So what's in the table: 8 crystals of four elements, with maximum zone-centre phonon frequency without LO shift and formation energy for each, worked out using LDA in CP2K.

```
crystal,structure,"max. phonon at Γ, no LO shift (cm⁻¹)",formation energy (eV/atom)
GaBSbAs,P3m1,722,0.238
SnBiSbTe4,P2_1/m,154,-0.185
AlIn2SbAs2,P3m1,312,-0.188
GeSnTeSe,R3m,173,-0.220
Ga3SbAsP,P3m1,359,-0.245
Cd2HgTe2S,Imm2,245,-0.337
ZnCdSeS,R3m,314,-0.687
Ti2As3P2Cl3,Cm,488,-0.688
```

The highest maximum zone-centre phonon frequency without LO shift in the table belongs to GaBSbAs, at 722 cm⁻¹, and the lowest to SnBiSbTe4, at 154 cm⁻¹. Between maximum zone-centre phonon frequency without LO shift and formation energy there's no clear relation in this table. AlIn2SbAs2 and ZnCdSeS show that matching maximum zone-centre phonon frequency without LO shift doesn't mean matching formation energy: 312 cm⁻¹ and 314 cm⁻¹ for maximum zone-centre phonon frequency without LO shift, but -0.188 eV/atom and -0.687 eV/atom for formation energy.